### Formation energy and band gap of crystals of space group Pmn2_1

We calculate the formation energy and band gap of 8 crystals of space group Pmn2_1 with PBEsol, using ABINIT, and collect the results in the table below. The mean atomic mass needs no calculation, since the formula fixes it.

| crystal | formation energy (eV/atom) | mean atomic mass (u) | band gap (eV) |
|---|---|---|---|
| Ga2AsN | −0.2576 | 57.1 | 0.0 |
| GaBSbN | 0.0043 | 54.1 | 0.0 |
| GaInAsP | −0.2643 | 72.6 | 0.5 |
| LiCuCl2 | −1.1433 | 35.3 | 1.6 |
| LiCuI2 | −0.8108 | 81.1 | 1.9 |
| GaBPN | −0.4864 | 31.4 | 0.9 |
| AlGaPN | −0.4765 | 35.4 | 0.0 |
| LiCuBr2 | −0.9842 | 57.6 | 1.4 |

Most crystals that have a larger band gap show a lower formation energy. One departure is seen for GaInAsP, whose band gap of 0.5 eV is larger than the 0.0 eV of AlGaPN, while its formation energy of −0.2643 eV/atom is higher than the −0.4765 eV/atom of AlGaPN.

A mean formation energy of −0.9794 eV/atom holds for the 3 crystals that contain copper, against −0.2961 eV/atom for the remaining ones. The table places GaBSbN at one end of the formation energy range, with 0.0043 eV/atom, and LiCuCl2 at the other, with −1.1433 eV/atom. We see a steady rise of the formation energy in the series LiCuCl2 −1.1433 eV/atom, LiCuBr2 −0.9842 eV/atom, LiCuI2 −0.8108 eV/atom, in which one element moves down its group.